# The elastic constant C44 and formation energy of crystals that contain lithium from calculation

Calculations with UPET at the PET-OMat-S level supply the elastic constant C44 and formation energy of the 8 crystals that contain lithium assembled in the table.

```
crystal     structure  C44 (GPa)  formation energy (eV/atom)
LiCu2          I4/mmm      53.64                       -0.01
Li2AgBi       Heusler      27.28                       -0.33
Ba2NaLiSb2      P-62m      22.47                       -0.87
LiAl2CuPd4       R-3m      20.33                       -0.72
LiBiS2           R-3m      18.42                       -0.74
NaLi2CuS2       P-6m2      16.40                       -0.74
Li4InAgSi2       R-3m      12.09                       -0.14
NaLiHg2Te2      P-3m1       3.97                       -0.36
```

At one end of the range of formation energies stands LiCu2 with -0.01 eV/atom, at the other Ba2NaLiSb2 with -0.87 eV/atom. No consistent connection between the elastic constant C44 and the formation energy emerges from these data.

Calculations such as these say nothing about whether all of the crystals can be made, and some remain purely hypothetical.